**Crystals that contain silver and their calculated formation energy, maximum zone-centre phonon frequency without LO shift, density and minimum optical phonon frequency**

Using UPET 0.3.1 with PET-MAD-S 1.6, we computed the formation energy, maximum zone-centre phonon frequency without LO shift, density and minimum optical phonon frequency of 15 crystals that contain silver, and the table reports the results.

| crystal | formation energy (eV/atom) | max. phonon at Γ, no LO shift (cm⁻¹) | density (g/cm³) | min. optical phonon at Γ (cm⁻¹) |
|---|---|---|---|---|
| InCu3Ag2Sn2 (Pm) | 0.101 | 197.71 | 8.8 | 41 |
| KTa2AgS6 (Cmmm) | -0.886 | 465.31 | 5.5 | -121 |
| Sc2AlAg (F-43m) | -0.093 | 258.85 | 4.9 | 128 |
| ScAgC2 (P4/nmm) | 0.111 | 1503.95 | 5.7 | -108 |
| GaIn3Ag3Sb (Pm) | 0.050 | 158.84 | 7.8 | 34 |
| Al3Ag5Sb4 (Pmm2) | 0.184 | 210.54 | 7.3 | -51 |
| In5Ag2 (C2/m) | 0.023 | 133.26 | 8.3 | 37 |
| Cu2Ag3PdSn2 (Pm) | -0.027 | 179.63 | 9.8 | 65 |
| AgSn3 (Cu3Au type) | 0.224 | 101.72 | 7.9 | -33 |
| LiAg3 (Cu3Au type) | -0.113 | 300.74 | 8.3 | 81 |
| BeAgN (P2_1/c) | -0.251 | 934.16 | 6.3 | 46 |
| Zn2AlAg (F-43m) | 0.076 | 213.17 | 7.1 | 93 |
| LiAgF2 (Cm) | -2.131 | 511.74 | 5.5 | 32 |
| AgBiF4 (Pmn2_1) | -2.148 | 395.33 | 7.6 | 28 |
| Ag3Sb (Pmm2) | 0.116 | 140.20 | 9.3 | 46 |

The highest density in the table belongs to Cu2Ag3PdSn2 (9.8 g/cm³), and the lowest to Sc2AlAg (4.9 g/cm³). A higher maximum zone-centre phonon frequency without LO shift is mostly accompanied by a lower density in this set, though not in every case. Cu2Ag3PdSn2 runs against this trend. Its maximum zone-centre phonon frequency without LO shift is higher than that of AgSn3 (179.63 cm⁻¹ against 101.72 cm⁻¹), yet its density is higher (9.8 g/cm³ against 7.9 g/cm³). Taking only the 3 crystals that contain tin, the mean density comes to 8.8 g/cm³. Over all other entries it is 7.0 g/cm³. The table reports imaginary phonon frequencies as negative values. Any such value implies that the structure is unstable in its present form.